Bulk modulus and density across crystals of space group Cm

For 9 crystals of space group Cm, I give the bulk modulus and density below. These are calculated values, obtained with SevenNet-0 as implemented in SevenNet 0.13.0.

```
crystal,bulk modulus (GPa),density (g/cm³)
HfTa2Nb3N6,306.32,11.29
TaWMoSi6,199.62,8.27
NiCu3Pt2,197.54,13.59
ZrTa5Si3C3,194.75,10.74
ZrHfTi2Si8,130.48,5.23
TaV2MoO8,127.93,5.24
Zn3Be3Se2S4,71.85,3.83
Si7Ge4Pb,62.08,4.15
Mg5Se2S3,50.33,2.54
```

For density, the range runs from 2.54 g/cm³ for Mg5Se2S3 up to 13.59 g/cm³ for NiCu3Pt2. As a rule, the density is higher where the bulk modulus is higher, with some exceptions.

HfTa2Nb3N6 and NiCu3Pt2 do not fit the tendency. With 306.32 GPa against 197.54 GPa, HfTa2Nb3N6 has the higher bulk modulus, while its density of 11.29 g/cm³ is lower than the 13.59 g/cm³ of NiCu3Pt2. TaWMoSi6 and NiCu3Pt2 share almost the same bulk modulus, at 199.62 GPa and 197.54 GPa, but their density differs, 8.27 g/cm³ for TaWMoSi6 and 13.59 g/cm³ for NiCu3Pt2.